The table lists the surface energy, density of states near the Fermi level and maximum atomic spin moment of 9 films that contain gold, calculated with PBE in VASP 6.6.1.

\begin{tabular}{lrrrrr}
\hline
crystal & crystal structure & film & surface energy (J/m²) & DOS within 0.2 eV of the Fermi level (states/eV per atom) & max. spin moment of an atom (μB) \\
\hline
MnAlAu2(110) & Heusler & 4.5 Å & 0.9 & 0.49 & 4.14 \\
NiAu(10-10) & R-3m & 4.1 Å & 1.1 & 1.38 & 0.81 \\
ScMnAu4(010) & C2/m & 3.6 Å & 1.2 & 0.55 & 4.15 \\
CoAu(110) & P4/mmm & 3.9 Å & 1.2 & 1.10 & 1.95 \\
NiAu2Pd(110) & P4/mmm & 6.2 Å & 1.3 & 1.28 & 0.68 \\
TiZn2Ni2Au(110) & P4mm & 8.4 Å & 1.3 & 0.69 & 0.15 \\
Mn2NiAu(110) & P4/mmm & 6.3 Å & 1.3 & 0.65 & 3.94 \\
MnCo2Au(110) & Pmm2 & 8.6 Å & 1.5 & 0.85 & 3.79 \\
Ni2AuIr(110) & Pmmm & 8.7 Å & 1.5 & 1.47 & 0.49 \\
\hline
\end{tabular}

Crystals with a higher density of states near the Fermi level mostly have a smaller maximum atomic spin moment, though not without exception. NiAu(10-10) has a higher density of states near the Fermi level than TiZn2Ni2Au(110) (1.38 states/eV per atom against 0.69 states/eV per atom), yet its maximum atomic spin moment is larger: 0.81 μB against 0.15 μB. The highest density of states near the Fermi level in the table belongs to Ni2AuIr(110) (1.47 states/eV per atom), the lowest to MnAlAu2(110) (0.49 states/eV per atom).